## Crystals of two elements: volume per atom and density

None of the numbers in this table were measured. They are the volume per atom and density of 6 crystals of two elements, computed with RPBE+D3(BJ) in VASP. Only the mean atomic mass does not come from the calculations, since it is determined by the formula.

```
crystal            volume per atom (Å³)  density (g/cm³)  mean atomic mass (u)
HfB (rock salt)                   12.30             12.8                 94.65
PbF2 (fluorite)                   16.61              8.2                 81.73
CdS (wurtzite)                    23.44              5.1                 72.23
ZnS (P6_3mc)                      18.16              4.5                 48.72
ScF3 (ReO3 type)                  16.72              2.5                 25.49
MgO (zinc blende)                 11.02              3.0                 20.15
```

There is a general tendency in the table for a higher density to go along with a higher mean atomic mass. Compare MgO and ScF3: the density is higher for MgO (3.0 g/cm³, against 2.5 g/cm³), while the mean atomic mass is lower (20.15 u, against 25.49 u).

At first it may seem odd that ScF3 is less dense than MgO while having the heavier atoms. The reason is that each atom takes up more room, 16.72 Å³ compared with 11.02 Å³, and that more than offsets the extra mass. The highest density belongs to HfB (12.8 g/cm³), while ScF3 has the lowest (2.5 g/cm³).